## Calculated minimum direct gaps for crystals of space group I-42d

The table below lists the minimum direct gaps of 19 crystals of space group I-42d, calculated with HSE06@PBE in GPAW. The crystal structures were relaxed beforehand with a different method, PBEsol. The mean atomic mass needs no calculation of this kind, since it follows from the formula of each crystal.

| crystal | mean atomic mass (u) | minimum direct gap (eV) |
|---|---|---|
| ZnSiP2 | 39 | 2.0 |
| SiSe2 | 62 | 3.2 |
| GaInN2 | 53 | 1.5 |
| KInS2 | 55 | 2.9 |
| NaInS2 | 50 | 3.0 |
| GaAlN2 | 31 | 4.2 |
| MgSnAs2 | 73 | 1.2 |
| B2PN | 17 | 3.3 |
| SiC2N4 | 15 | 4.4 |
| RbInS2 | 66 | 2.8 |
| MgCN2 | 16 | 5.7 |
| InAlN2 | 42 | 2.5 |
| BeSiN2 | 16 | 4.9 |
| CdCN2 | 38 | 4.1 |
| AlAgSe2 | 73 | 2.2 |
| NaPN2 | 20 | 6.3 |
| MgCdTe2 | 98 | 2.3 |
| Ga2AsP | 61 | 2.0 |
| MgGeN2 | 31 | 3.9 |

Of all the crystals here, NaPN2 has the largest minimum direct gap (6.3 eV), while MgSnAs2 has the smallest (1.2 eV). The minimum direct gap and the mean atomic mass mostly move in opposite directions here: when the minimum direct gap is larger, the mean atomic mass tends to be lower. This does not hold for SiSe2 and ZnSiP2. Although SiSe2 has a larger minimum direct gap, 3.2 eV against 2.0 eV, its mean atomic mass of 62 u is higher than the 39 u of ZnSiP2. The same happens with RbInS2 and GaInN2. Although RbInS2 has a larger minimum direct gap than GaInN2 (2.8 eV versus 1.5 eV), it has a mean atomic mass of 66 u, which is higher than the 53 u found for GaInN2. If you separate the 3 crystals that contain carbon from the others, the mean minimum direct gap comes to 4.7 eV for them and 3.0 eV for the rest. In the series NaInS2 3.0 eV, KInS2 2.9 eV, RbInS2 2.8 eV, only one element changes, moving down a group of the periodic table, and the minimum direct gap falls at every step.